## Calculated electron affinity, mean nearest-neighbour distance and surface energy of films with (110) faces

Listed are 12 films with (110) faces together with their electron affinity, mean nearest-neighbour distance and surface energy. The numbers come from calculations with PBE, run in CP2K 2026.2.

| crystal | crystal structure | film | electron affinity (eV) | mean nearest-neighbour distance (Å) | surface energy (J/m²) |
|---|---|---|---|---|---|
| BaS(110) | rock salt | 11.2 Å | 1.9 | 3.133 | 0.694 |
| CsTlBrCl(110) | P4mm | 3.4 Å | 2.0 | 3.147 | 0.098 |
| SrTe(110) | rock salt | 14.0 Å | 2.2 | 3.266 | 0.629 |
| GaCuSe2(110) | I-42d | 3.9 Å | 3.8 | 2.377 | 0.266 |
| ZnSe(110) | zinc blende | 8.1 Å | 3.9 | 2.434 | 0.306 |
| AgGaS2(110) | I-42d | 6.1 Å | 4.0 | 2.312 | 0.370 |
| AgInTe2(110) | I-42d | 6.8 Å | 4.1 | 2.793 | 0.225 |
| HfO2(110) | P4_2/mnm | 10.4 Å | 4.1 | 2.010 | 1.280 |
| InSb(110) | zinc blende | 7.0 Å | 4.2 | 2.880 | 0.373 |
| AlAs(110) | zinc blende | 12.2 Å | 4.3 | 2.465 | 0.722 |
| BN(110) | zinc blende | 9.0 Å | 4.4 | 1.528 | 2.856 |
| TiO2(110) | I4_1/amd | 12.0 Å | 4.6 | 1.879 | 1.086 |

The electron affinity mostly runs against the mean nearest-neighbour distance. Crystals whose mean nearest-neighbour distance is larger generally show a smaller electron affinity. Compare InSb(110) with GaCuSe2(110). The mean nearest-neighbour distance is 2.880 Å for InSb(110) and 2.377 Å for GaCuSe2(110), so InSb(110) has the larger mean nearest-neighbour distance. Even so, its electron affinity is larger: 4.2 eV against 3.8 eV. Of all entries, TiO2(110) has the largest electron affinity (4.6 eV) and BaS(110) has the smallest electron affinity (1.9 eV).